# Exercise: comparing maximum shift of a host atom, outward shift of the neighbours and defect formation energy across point defects in crystals that contain gallium

The table below lists the maximum shift of a host atom, outward shift of the neighbours and defect formation energy of 9 point defects in crystals that contain gallium, all calculated with SevenNet-l3i5 in SevenNet.

| crystal | crystal structure | defect | max. shift of a host atom (Å) | mean outward shift of neighbours (Å) | defect formation energy (eV) |
|---|---|---|---|---|---|
| LuGaO3 | C2/m | Lu vacancy, cell of 29 atoms | 0.746 | 0.3 | 13.72 |
| ZnAlGaO4 | R3m | O vacancy (next to 1 Ga and 3 Zn), cell of 27 atoms | 0.430 | -0.1 | 3.52 |
| AlGa4As5 | Cm | As vacancy (site 3 of 5), cell of 29 atoms | 0.289 | -0.2 | 3.16 |
| ScGaN2 | R-3m | N vacancy, +1% biaxial strain in the (0001) plane, cell of 27 atoms | 0.094 | 0.1 | 2.76 |
| AlGa3Sb3As | R3m | As vacancy, cell of 31 atoms | 1.848 | -0.5 | 2.48 |
| GaAlP2 | R3m | Al-on-P antisite (next to 1 Al and 3 Ga), cell of 28 atoms | 0.163 | 0.1 | 2.30 |
| Al2GaIn3Sb6 | P3m1 | In vacancy (site 1 of 3), cell of 35 atoms | 0.385 | -0.4 | 0.96 |
| Al3Ga2Sb2As3 | Cm | Al-on-Ga antisite (next to 4 As), cell of 30 atoms | 0.012 | 0.0 | -0.28 |
| GaAlN2 | P3m1 | Al-on-Ga antisite (site 2 of 2), cell of 32 atoms | 0.064 | 0.0 | -1.91 |

The highest defect formation energy in the table is that of the Lu vacancy in LuGaO3, at 13.72 eV. At the other end stands the Al-on-Ga antisite in GaAlN2, with -1.91 eV. On the whole, a larger maximum shift of a host atom goes with a higher defect formation energy in this table. Check the In vacancy in Al2GaIn3Sb6 and the N vacancy in ScGaN2 for yourself. The In vacancy in Al2GaIn3Sb6 has the larger maximum shift of a host atom (0.385 Å, against 0.094 Å for the N vacancy in ScGaN2), yet its defect formation energy (0.96 eV) is lower than that of the N vacancy in ScGaN2 (2.76 eV).